The 11 crystals that contain silicon in the table below were calculated with PBEsol in the unnamed plane-wave code, and for each we give the formation energy and elastic constant C33.

| crystal | formation energy (eV/atom) | C33 (GPa) |
|---|---|---|
| La2ZnSiO6 (R-3) | -2.9469 | 327.6 |
| LaTaSi2O8 (I-4m2) | -2.9140 | 452.2 |
| TaNi6Si4 (P-6m2) | -0.5988 | 334.9 |
| ZrNbSi2 (R-3m) | -0.5160 | 176.8 |
| ZrNiSi4 (R-3m) | -0.4857 | 297.1 |
| TaWSi2Ge2 (P4mm) | -0.2992 | 423.4 |
| Cu2HgSiSe4 (I-42m) | -0.2791 | 84.8 |
| WSiGe (P3_212) | -0.1329 | 404.0 |
| Si5SnC6 (P3m1) | -0.0060 | 498.7 |
| ZrWSi (P3m1) | 0.0188 | 247.2 |
| Si13Sn (R3) | 0.0304 | 180.7 |

The elastic constant C33 ranges from 84.8 GPa for Cu2HgSiSe4 to 498.7 GPa for Si5SnC6. Comparing the formation energy with the elastic constant C33, no clear trend emerges across these crystals. The 3 crystals that contain tantalum have a mean elastic constant C33 of 403.5 GPa, compared with 277.1 GPa for the rest.

Calculations of this kind do not tell us whether all of these crystals can be made, and some of them exist only on paper.